**Results for formation energy, mean nearest-neighbour distance, density and Fermi velocity of crystals of two elements**

The table below lists the formation energy, mean nearest-neighbour distance, density and Fermi velocity of 8 crystals of two elements. All values were calculated with revPBE using the unnamed code.

```
crystal,structure,formation energy (eV/atom),mean nearest-neighbour distance (Å),density (g/cm³),mean Fermi velocity (×10⁵ m/s)
NiSi2,fluorite,-0.3252,2.37,4.7,6.9
CoSi2,fluorite,-0.4310,2.33,4.9,7.3
SiSn,NiAs type,0.4272,2.86,5.2,9.6
SiSn,rock salt,0.3722,2.84,5.3,12.5
InTe,rock salt,-0.2972,3.17,6.3,8.8
InSn,Cmme,0.0368,3.29,6.7,10.0
InSn,CsCl type,0.0603,3.34,6.8,12.5
ZnPb3,Fm-3m,0.1120,3.37,9.6,9.7
```

At one end of the range lies ZnPb3, with a density of 9.6 g/cm³, and at the other end lies NiSi2, with a density of 4.7 g/cm³. A tendency is seen for the mean nearest-neighbour distance to increase with the density: crystals with a higher density mostly show a larger mean nearest-neighbour distance. An exception is provided by CoSi2 and NiSi2. The density is higher for CoSi2, at 4.9 g/cm³ compared with 4.7 g/cm³, yet the mean nearest-neighbour distance of CoSi2 is smaller, at 2.33 Å compared with 2.37 Å. The mean density is 5.0 g/cm³ among the 4 crystals that contain silicon and 7.3 g/cm³ among the remaining ones.